Computed density of states near the Fermi level and Fermi velocity of crystals of space group P4/mmm

The values below were calculated, not measured. They cover density of states near the Fermi level and Fermi velocity for 8 crystals of space group P4/mmm and were obtained with TPSS in VASP. These calculations used structures relaxed previously with PBE. The mean atomic mass was not calculated but followed from the formula.

| crystal | DOS within 0.2 eV of the Fermi level (states/eV per atom) | mean atomic mass (u) | mean Fermi velocity (×10⁵ m/s) |
|---|---|---|---|
| V2SiN | 0.95 | 35.99 | 3.147 |
| Nb2SiN | 0.61 | 56.98 | 5.476 |
| Mo2SiN | 0.93 | 58.50 | 3.332 |
| Al2RhRu | 0.42 | 64.49 | 5.377 |
| Fe2NiRu | 1.53 | 67.86 | 1.943 |
| HfV3 | 1.55 | 82.83 | 2.901 |
| Ta2SiN | 0.52 | 101.00 | 6.362 |
| W2SiN | 0.78 | 102.44 | 4.216 |

In Fermi velocity, the table spanned 1.943 ×10⁵ m/s (Fe2NiRu) to 6.362 ×10⁵ m/s (Ta2SiN). Where the density of states near the Fermi level was higher, the Fermi velocity was mostly lower. The comparison of Nb2SiN with Al2RhRu ran the other way. With 0.61 states/eV per atom against 0.42 states/eV per atom, Nb2SiN had the higher density of states near the Fermi level, yet its Fermi velocity of 5.476 ×10⁵ m/s was higher than the 5.377 ×10⁵ m/s of Al2RhRu.